Calculated band gap and volume per atom across crystals of space group R-3m that contain boron

Here we compare 6 crystals of space group R-3m that contain boron by their band gap and volume per atom. Every value comes from a rev-vdW-DF2 calculation in VASP.

| crystal | band gap (eV) | volume per atom (Å³) |
|---|---|---|
| YHf2B6 | 0.00 | 10.5 |
| CrBC | 0.00 | 7.7 |
| Y2HfB6 | 0.00 | 11.2 |
| BTe | 1.26 | 20.7 |
| BSe | 1.76 | 16.4 |
| BS | 1.96 | 13.6 |

BTe has the largest volume per atom in the table, 20.7 Å³, while CrBC has the smallest, 7.7 Å³. Where the band gap is larger, the volume per atom tends to be larger too. The trend does not hold for BS and BTe. The band gap of BS (1.96 eV) exceeds that of BTe (1.26 eV), while the volume per atom of BS (13.6 Å³) is smaller than the 20.7 Å³ of BTe.